The following table gives 11 films that contain titanium together with their work function, density of states near the Fermi level and mean nearest-neighbour distance, as obtained from PBEsol calculations run in VASP.

| crystal | crystal structure | film | work function (eV) | DOS within 0.2 eV of the Fermi level (states/eV per atom) | mean nearest-neighbour distance (Å) |
|---|---|---|---|---|---|
| TiNi3(0001) | P6_3/mmc | 6.2 Å | 5.0 | 1.26 | 2.467 |
| Ti3Nb2(0001) | – | 12 Å, Nb at the surface | 4.9 | 1.75 | 2.866 |
| TiMnCo2(110) | – | 8 Å, Mn at the surface | 4.6 | 0.79 | 2.410 |
| TiAl3NiPt(010) | Amm2 | 7.8 Å | 4.5 | 0.62 | 2.582 |
| TiAlCoNi(110) | P4mm | 8.3 Å | 4.4 | 0.74 | 2.423 |
| TiCo(110) | – | 12 Å, Ti at the surface | 4.2 | 0.98 | 2.472 |
| TiNiSi2(001) | Pmmn | 4.8 Å | 4.0 | 0.58 | 2.354 |
| TiTaC2(110) | P4/mmm | 8.8 Å | 3.9 | 0.24 | 2.117 |
| Zr2Hf3TiN6(100) | C2/m | 14.2 Å | 3.3 | 0.45 | 2.162 |
| Ti2NO(11-20) | R-3m | 9.0 Å | 3.1 | 0.69 | 2.022 |
| ZrTiN2(10-10) | R-3m | 3.6 Å | 3.0 | 0.67 | 2.050 |

A larger work function and a higher density of states near the Fermi level tend to go together in these crystals, even if not every crystal fits the pattern. Not every pair follows this pattern. Compare TiNiSi2(001) and Ti2NO(11-20): TiNiSi2(001) has the larger work function, 4.0 eV to 3.1 eV, and still its density of states near the Fermi level, 0.58 states/eV per atom, is lower than the 0.69 states/eV per atom of Ti2NO(11-20). Ti3Nb2(0001) stands out with the highest density of states near the Fermi level in the table (1.75 states/eV per atom), while the lowest density of states near the Fermi level belongs to TiTaC2(110) (0.24 states/eV per atom).